**Crystals of space group P1 compared by band gaps**

The table below lists the band gaps of 13 crystals of space group P1, calculated with PBEsol in GPAW. Before these calculations, all structures were relaxed using r2SCAN. Mean atomic masses were derived from the formulas, not obtained from the calculations.

```
crystal       mean atomic mass (u)  band gap (eV)
CuAg3Ge2S6                      60           0.00
SiGe2Pb                         95           0.00
HfTiW2O8                        60           0.00
Si14Ge4SnC                      41           0.25
ZrHf3O8                         63           4.04
TaNb2W3                        153           0.00
Cu3AgGe2S6                      53           0.00
Si2Sn2Se7S                      73           1.63
Pb2BiSb3S6O6                    71           0.60
Re2MoSe4                       112           1.07
ZrW3O8                          64           0.00
NaAg3Ge2S6                      57           0.87
HfSnTeSe2S                     102           0.58
```

For ZrHf3O8 and ZrW3O8, mean atomic mass is almost identical at 63 u and 64 u, whereas band gap differs clearly, at 4.04 eV and 0.00 eV. Across these crystals, band gap shows no clear dependence on mean atomic mass. For the 3 entries that contain hafnium, the mean band gap comes to 1.54 eV. For the rest it is 0.44 eV.